This report covers 6 crystals that contain molybdenum. Their longitudinal speed of sound and mean nearest-neighbour distance were obtained from r2SCAN+rVV10 calculations carried out in VASP and are given in the following table. The mean atomic mass is given by the composition and is therefore independent of the calculations reported here.

| crystal | structure | mean atomic mass (u) | longitudinal speed of sound (km/s) | mean nearest-neighbour distance (Å) |
|---|---|---|---|---|
| AlRu2Mo | Heusler | 81.27 | 6.5 | 2.6296 |
| MoB2 | P6/mmm | 39.19 | 8.5 | 1.9639 |
| TiMoN2 | Imm2 | 42.96 | 9.6 | 2.1494 |
| Ba2NiMoO6 | Fm-3m | 52.53 | 6.2 | 2.1243 |
| MoSi2 | P6_222 | 50.71 | 8.4 | 2.5531 |
| Ru3Mo | Cu3Au type | 99.79 | 6.9 | 2.7042 |

On the whole, mean atomic mass and longitudinal speed of sound move in opposite directions across the table, although individual crystals depart from this. One departure from the trend concerns Ru3Mo and Ba2NiMoO6. With a mean atomic mass of 99.79 u, Ru3Mo lies above Ba2NiMoO6 at 52.53 u, but its longitudinal speed of sound, 6.9 km/s, is higher than that of Ba2NiMoO6, 6.2 km/s. The values of longitudinal speed of sound are bounded by those of TiMoN2 and Ba2NiMoO6, at 9.6 km/s and 6.2 km/s respectively.